Single layers: electron affinity and minimum direct gap

The table lists 6 single layers with their electron affinity and minimum direct gap. We calculate all values with PBE in CP2K.

```
crystal,electron affinity (eV),minimum direct gap (eV)
WMoO4,5.82,1.72
ScTeCl,4.92,2.13
ZrTe2,5.07,0.68
ZrTi3S8,5.86,0.28
SiSn2S6,5.72,1.33
LuYCl6,3.28,5.14
```

As a rule, a larger electron affinity comes with a smaller minimum direct gap. The rule is a tendency, not a law. An exception is WMoO4 against ZrTe2: WMoO4 has the larger electron affinity of the two (5.82 eV against 5.07 eV), yet its minimum direct gap of 1.72 eV is larger than that of ZrTe2 (0.68 eV). At the top of the minimum direct gap scale stands LuYCl6, with 5.14 eV. At the bottom stands ZrTi3S8, with 0.28 eV.